Crystals of space group Pm: calculated formation energy, density, mean nearest-neighbour distance and density of states near the Fermi level

Calculated with PBEsol in VASP 6.6.1, the formation energy, density, mean nearest-neighbour distance and density of states near the Fermi level of 8 crystals of space group Pm are collected in the table below.

| crystal | formation energy (eV/atom) | density (g/cm³) | mean nearest-neighbour distance (Å) | DOS within 0.2 eV of the Fermi level (states/eV per atom) |
|---|---|---|---|---|
| GeSnPb3C3 | 1.1824 | 8.46 | 2.31 | 0.2 |
| Ge5C3 | 0.5554 | 5.84 | 2.04 | 0.1 |
| Al5Co3 | -0.3198 | 5.15 | 2.42 | 0.6 |
| Zn3Ni4Si3 | -0.4243 | 6.82 | 2.34 | 0.3 |
| Ir4Si3Ge | -0.6267 | 13.34 | 2.43 | 0.5 |
| NiPt3Si3Ge | -0.6332 | 11.46 | 2.38 | 0.3 |
| Hf2Ti2Si3Ge | -0.8023 | 7.94 | 2.52 | 0.3 |
| ZrTi2NbSi4 | -0.8309 | 5.29 | 2.50 | 0.5 |

At the top of the density of states near the Fermi level range sits Al5Co3 with 0.6 states/eV per atom. At the bottom is Ge5C3 with 0.1 states/eV per atom. Mean nearest-neighbour distance and density of states near the Fermi level tend to rise together here, with some exceptions. One exception: Hf2Ti2Si3Ge has the larger mean nearest-neighbour distance (2.52 Å against 2.42 Å for Al5Co3), yet its density of states near the Fermi level (0.3 states/eV per atom) is lower than that of Al5Co3 (0.6 states/eV per atom). For the 5 entries that contain germanium, the mean density of states near the Fermi level comes to 0.3 states/eV per atom. For the rest it is 0.5 states/eV per atom. Whether every crystal listed here can actually be made is not something these calculations establish. Some of them exist only on paper.